# Computed formation energies for crystals of two elements

For 13 crystals of two elements, the table reports the formation energies as calculated with RPA@r2SCAN in VASP 6.6.1. The crystal structures come from an earlier relaxation with a different method, r2SCAN. The formula gives the mean atomic mass directly. It is not an outcome of the calculations.

| crystal | structure | mean atomic mass (u) | formation energy (eV/atom) |
|---|---|---|---|
| SiC | rock salt | 20.05 | 0.474 |
| ZnO | rock salt | 40.69 | -1.648 |
| FeSi | CsCl type | 41.97 | -0.312 |
| Al2Ru | Fddd | 51.68 | -0.721 |
| Mn3Fe | Cu3Au type | 55.16 | 0.098 |
| ScGa2 | P6/mmm | 61.47 | -0.559 |
| CoGe2 | I4/mcm | 68.06 | -0.032 |
| InCu2 | P6_3/mmc | 80.64 | 0.002 |
| InAs | wurtzite | 94.87 | -0.301 |
| InSe | rock salt | 96.90 | -0.511 |
| In2Pd | P4/mmm | 112.02 | -0.423 |
| InSb | zinc blende | 118.29 | -0.172 |
| Ir3Si2 | P-3m1 | 126.57 | -0.581 |

No crystal here exceeds SiC in formation energy (0.474 eV/atom), and none falls below ZnO (-1.648 eV/atom). The mean atomic mass and the formation energy show no clear relation in this table.